## Crystals of space group R3m: band gap, formation energy and minimum optical phonon frequency

For 12 crystals of space group R3m, the table gives the band gap, formation energy and minimum optical phonon frequency that PBEsol calculations in VASP yield. The mean atomic mass in the table follows from the formula rather than from the calculations.

```
crystal,band gap (eV),mean atomic mass (u),formation energy (eV/atom),min. optical phonon at Γ (cm⁻¹)
KPCO,3.271,24.5,-0.59,70.40
AlSiP,1.003,28.7,-0.33,86.98
Sc2AlGaN4,0.630,30.3,-1.38,114.54
Be3CdSeS3,0.733,39.3,-0.79,45.80
Na2Li2TeSe,2.070,44.4,-0.99,56.39
Al5As4N,0.000,44.9,-0.39,47.27
NaAsSe2,0.484,64.0,-0.51,89.28
MgHgO2,0.000,64.2,-1.42,35.80
Zn2PI,0.785,72.2,-0.33,44.89
VWN,0.000,82.9,-0.61,139.01
NaBiPI,1.050,97.5,-0.54,56.21
NaBiTeSe,1.127,109.6,-0.62,76.07
```

The minimum optical phonon frequency does not follow the mean atomic mass in any clear way here. Splitting the table, we find a mean minimum optical phonon frequency of 100.27 cm⁻¹ for the 3 crystals that contain nitrogen and of 62.42 cm⁻¹ for all others. Of all entries, VWN has the highest minimum optical phonon frequency, at 139.01 cm⁻¹, and MgHgO2 the lowest minimum optical phonon frequency, at 35.80 cm⁻¹. With 64.0 u and 64.2 u, NaAsSe2 and MgHgO2 almost match in mean atomic mass, yet they reach a minimum optical phonon frequency of 89.28 cm⁻¹ and 35.80 cm⁻¹.

These calculations leave open whether every crystal here can be made. Some of them exist only on paper.